# Formation energy, lattice parameter a and density across crystals of space group Pmmm that contain arsenic

Here are calculated formation energy, lattice parameter a and density for 6 crystals of space group Pmmm that contain arsenic. The calculations were done with r2SCAN in VASP. The mean atomic mass is not a calculated result. It follows from the formula.

| crystal | formation energy (eV/atom) | a (Å) | density (g/cm³) | mean atomic mass (u) |
|---|---|---|---|---|
| Ta3As5 | -0.046 | 3.2656 | 11.17 | 115 |
| ZrHf3AsC3 | -0.948 | 3.3761 | 10.64 | 92 |
| GaCdPd10As2 | -0.465 | 3.9810 | 10.46 | 100 |
| LiLaCdSbAs | -0.779 | 4.2140 | 6.27 | 91 |
| LiLaCdAs2 | -0.878 | 4.1104 | 6.18 | 82 |
| SrCaAsCl | -1.864 | 4.4186 | 3.46 | 60 |

Of all entries, SrCaAsCl has the largest lattice parameter a, at 4.4186 Å, and Ta3As5 has the smallest, at 3.2656 Å. Crystals with a higher density mostly have a smaller lattice parameter a, though not in every case. LiLaCdSbAs does not fit the trend. Compared with LiLaCdAs2, its density is higher (6.27 g/cm³ against 6.18 g/cm³), while its lattice parameter a is larger (4.2140 Å against 4.1104 Å). For the crystals that contain cadmium, 3 in all, the lattice parameter a averages 4.1018 Å. For the remaining ones it averages 3.6868 Å.